The table lists density of states near the Fermi level, degree of spin polarisation near the Fermi level and maximum atomic spin moment for 7 crystals of three elements, calculated with MS-B86bl in VASP 6.6.1. Before these calculations, each structure was relaxed with r2SCAN.

| crystal | structure | DOS within 0.2 eV of the Fermi level (states/eV per atom) | degree of spin polarisation (%) | max. spin moment of an atom (μB) |
|---|---|---|---|---|
| LaFeO3 | R-3c | 0.334 | 32 | 3.87 |
| MnBiO3 | R3m | 0.122 | 100 | 3.77 |
| MnCo5Pd2 | I4/mmm | 0.487 | 40 | 3.64 |
| MnCo5Pt2 | I4/mmm | 0.496 | 23 | 3.58 |
| MnCo5Ni2 | I4/mmm | 0.511 | 38 | 3.34 |
| CrAg2O2 | P-3m1 | 0.353 | 85 | 2.69 |
| NiBiO3 | R3m | 0.124 | 97 | 1.01 |

MnBiO3 has the highest degree of spin polarisation near the Fermi level in the table, 100 %, and MnCo5Pt2 the lowest, 23 %. Where the density of states near the Fermi level is higher, the degree of spin polarisation near the Fermi level is usually lower. MnCo5Pd2 does not fit this trend. Its density of states near the Fermi level is higher than that of LaFeO3 (0.487 states/eV per atom against 0.334 states/eV per atom), yet its degree of spin polarisation near the Fermi level is higher (40 % against 32 %).